We look at 16 oxygen vacancies in this table. The columns hold the outward shift of the neighbours, defect formation energy and maximum shift of a host atom. Every value was calculated with the unnamed code using r2SCAN.

| crystal | crystal structure | defect | mean outward shift of neighbours (Å) | defect formation energy (eV) | max. shift of a host atom (Å) |
|---|---|---|---|---|---|
| Nb2O5 | – | O vacancy (site 4 of 5), sheet, cell of 27 atoms | 0.29 | 5.2 | 0.3 |
| LaGaSe2O | Pca2_1 | O vacancy, cell of 39 atoms | 0.20 | 5.9 | 0.6 |
| Sc2O3 | Ia-3 | O vacancy, cell of 39 atoms | 0.03 | 0.5 | 0.1 |
| Sr2GaSbO6 | I4/m | O vacancy (4-fold site), cell of 39 atoms | 0.00 | 3.9 | 0.2 |
| Si3GeO8 | Cmmm | O vacancy (site 3 of 3), cell of 47 atoms | 0.00 | 6.8 | 0.2 |
| BaNb2PbO6 | P4/mmm | O vacancy (site 2 of 2), cell of 29 atoms | 0.00 | 5.2 | 0.5 |
| ScInO3 | R3c | O vacancy, cell of 39 atoms | -0.05 | 5.0 | 0.5 |
| GeSnO4 | P2/c | O vacancy (next to 2 Ge and 1 Sn), cell of 23 atoms | -0.07 | 4.2 | 0.5 |
| ScZn3AlO6 | R3m | O vacancy (site 6 of 6), cell of 32 atoms | -0.07 | 5.9 | 0.4 |
| Mg2Zn5O7 | R3m | O vacancy (site 1 of 7), cell of 41 atoms | -0.08 | 5.8 | 0.3 |
| Mg5Cd2O7 | C2/m | O vacancy (site 4 of 4), cell of 41 atoms | -0.08 | 4.7 | 0.7 |
| CaMn2Si4O12 | C2 | O vacancy (site 3 of 6), cell of 37 atoms | -0.08 | 5.1 | 0.1 |
| Sr3TaAl3Si2O14 | P321 | O vacancy (next to 1 Al and 1 Ta), cell of 45 atoms | -0.09 | 6.6 | 0.2 |
| Zr3NbO8 | Pmm2 | O vacancy (site 3 of 6), cell of 23 atoms | -0.15 | 5.5 | 0.3 |
| Na3LiAl4O8 | C2 | O vacancy (site 3 of 4), cell of 31 atoms | -0.18 | 6.5 | 0.4 |
| SiO2 | P6_322 | O vacancy (site 1 of 2), cell of 35 atoms | -0.31 | 0.9 | 0.6 |

For the O vacancy in Nb2O5 the outward shift of the neighbours is 0.29 Å. No crystal in the table goes above that. For the O vacancy in SiO2 it is -0.31 Å, and none goes below. Look at the outward shift of the neighbours and maximum shift of a host atom columns side by side. No clear trend appears in this set. The defect energies refer to exchange of atoms with the pure elements. The defects themselves are neutral.